## Table of density, volume per atom and formation energy for crystals of space group R3m

The table lists the density, volume per atom and formation energy of 15 crystals of space group R3m, calculated with SevenNet-l3i5+D3(BJ) in SevenNet. The mean atomic mass was obtained from the formula and is not an output of the runs.

| crystal | density (g/cm³) | volume per atom (Å³) | mean atomic mass (u) | formation energy (eV/atom) |
|---|---|---|---|---|
| ZnGaTlO4 | 7.613 | 12.57 | 57.6 | -1.36 |
| HgZnTe2 | 6.865 | 31.52 | 130.3 | -0.24 |
| BiSb3Se6 | 6.581 | 26.45 | 104.8 | -0.31 |
| GePbAs2 | 6.106 | 29.21 | 107.4 | 0.08 |
| InTe | 5.760 | 34.94 | 121.2 | -0.28 |
| BaSrTi2O6 | 5.500 | 12.58 | 41.7 | -3.20 |
| MgGaInO4 | 5.470 | 11.83 | 39.0 | -2.08 |
| In5As3P2 | 5.224 | 27.36 | 86.1 | -0.18 |
| BaCaTi2O6 | 4.940 | 12.41 | 36.9 | -3.16 |
| In5AsP4 | 4.905 | 26.16 | 77.3 | -0.17 |
| Cd2AsCl | 4.789 | 29.06 | 83.8 | -0.37 |
| RbIO3 | 4.604 | 18.78 | 52.1 | -1.14 |
| ScGaO3 | 4.598 | 11.75 | 32.5 | -2.51 |
| KNbO3 | 4.477 | 13.35 | 36.0 | -2.50 |
| SiC | 3.243 | 10.27 | 20.0 | -0.32 |

ZnGaTlO4 has the highest density in the table, 7.613 g/cm³, and SiC has the lowest density, 3.243 g/cm³. Crystals with a higher mean atomic mass mostly have a higher density as well.

InTe and ZnGaTlO4 go against this tendency. InTe has the higher mean atomic mass (121.2 u against 57.6 u), yet its density is lower: 5.760 g/cm³ against 7.613 g/cm³. Comparing InTe with ZnGaTlO4, the heavier atoms point to a higher density for InTe. The larger volume per atom of InTe, 34.94 Å³ against 12.57 Å³, reverses this and makes InTe the less dense crystal.